For 9 crystals of space group P4/mbm that contain fluorine, net spin moments per atom were calculated with r2SCAN, using VASP. The results are collected below. The geometries come from a prior relaxation with PBE+U. The mean atomic masses were not computed but derived from the formulas.

```
crystal    net moment per atom (μB)  mean atomic mass (u)
Cs2RbFeF5                      0.45                    56
Rb3CoF5                        0.33                    46
K3MnF7                         0.27                    28
Rb3MnF7                        0.27                    40
Cs3MnF7                        0.27                    53
Rb3NiF5                        0.22                    46
RbK2CrF7                       0.18                    32
Rb2KVF7                        0.09                    36
K3VF7                          0.09                    27
```

A higher mean atomic mass tends to come with a larger net spin moment per atom. Rb3NiF5 and K3MnF7 go against this. Rb3NiF5 has the higher mean atomic mass (46 u against 28 u), yet its net spin moment per atom, 0.22 μB, is smaller than that of K3MnF7, 0.27 μB. A mean net spin moment per atom of 0.16 μB holds for the 4 crystals that contain potassium. The rest average 0.31 μB.